**Computed elastic constant C12, minimum optical phonon frequency and estimated Vickers hardness for crystals that contain boron**

The table lists the elastic constant C12, minimum optical phonon frequency and estimated Vickers hardness of 18 crystals that contain boron. All values were calculated with PET-OMat-S in UPET.

| crystal | structure | C12 (GPa) | min. optical phonon at Γ (cm⁻¹) | estimated Vickers hardness (GPa) |
|---|---|---|---|---|
| B4PN3 | P-43m | 143.5 | 462.4 | 37.71 |
| B6PN5 | R3 | 132.2 | 368.8 | 44.53 |
| GaBN2 | R3m | 177.9 | 261.4 | 18.31 |
| B4AsP3 | I-42m | 66.6 | 255.7 | 21.08 |
| InB3N4 | P-43m | 176.0 | 245.7 | 18.05 |
| B3P2N | P3m1 | 110.7 | 200.7 | 21.96 |
| AlGa2BN4 | P-42m | 139.3 | 192.4 | 21.13 |
| GaBP2 | P-4m2 | 39.5 | 171.4 | 11.43 |
| GaBPN | P3m1 | 72.6 | 153.8 | 17.10 |
| Ga3B2N5 | I-4m2 | 65.0 | 128.4 | 21.18 |
| Al3GaB2P6 | P31m | 53.9 | 110.8 | 9.36 |
| Al2InB5N8 | I-4m2 | 134.1 | 102.3 | 19.66 |
| Al3GaB2N6 | P3m1 | 181.1 | 101.6 | 15.33 |
| Ga2BSbAs2 | P3m1 | 36.3 | 52.6 | 6.85 |
| InBSb2 | P-4m2 | 38.0 | 51.0 | 3.37 |
| Ga3BSbP3 | P3m1 | 45.1 | 40.4 | 5.34 |
| In2BSb2As | P3m1 | 31.3 | 29.9 | 3.28 |
| In4BSb5 | R3m | 33.3 | 24.4 | 2.57 |

In general, a higher minimum optical phonon frequency goes with a higher estimated Vickers hardness, with some exceptions. Compare InB3N4 and Ga3B2N5. The minimum optical phonon frequency is 245.7 cm⁻¹ for InB3N4 and 128.4 cm⁻¹ for Ga3B2N5. The estimated Vickers hardness of InB3N4, 18.05 GPa, is nevertheless lower than that of Ga3B2N5, 21.18 GPa. The estimated Vickers hardness ranges from 2.57 GPa for In4BSb5 to 44.53 GPa for B6PN5. For the 5 crystals that contain antimony, the mean estimated Vickers hardness is 4.28 GPa, against 21.29 GPa for the rest.